## Point defects in crystals that contain iron: distance to the site's neighbours and change in volume per atom

Table of distance to the site's neighbours and change in volume per atom for 9 point defects in crystals that contain iron. The calculations were done in UPET 0.3.1 with PET-OMat-S.

| crystal | crystal structure | defect | mean distance to neighbours (Å) | change in volume (%) |
|---|---|---|---|---|
| Ba2NbFeO6 | Fm-3m | Sn-doped, cell of 40 atoms | 2.1009 | 0.34 |
| GaFeO3 | R32 | In-doped, cell of 40 atoms | 2.1704 | 1.88 |
| Fe4Co | R-3m | 25% Mn | 2.4553 | -0.60 |
| LiLa2FeO6 | R-3 | Sc-doped, cell of 40 atoms | 2.4952 | -0.09 |
| FeNi6Pt | Fm-3m | Co-doped, cell of 32 atoms | 2.5348 | -0.21 |
| MgFeB4 | P6/mmm | In-doped, cell of 24 atoms | 2.5493 | 2.38 |
| AlFe3 | Cu3Au type | 4.17% Pd | 2.6328 | 1.04 |
| FePd | R-3m | 12.5% Ni | 2.6554 | -2.22 |
| Fe3Pt | Cu3Au type | Pb-doped, cell of 32 atoms | 2.7145 | 1.28 |

Pb-doped Fe3Pt comes out with the largest distance to the site's neighbours, 2.7145 Å. The smallest distance to the site's neighbours belongs to Sn-doped Ba2NbFeO6, at 2.1009 Å. Knowing the change in volume per atom here doesn't tell you much about the distance to the site's neighbours. If we group the 3 crystals that contain oxygen on their own, their distance to the site's neighbours averages 2.2555 Å. The others average 2.5903 Å.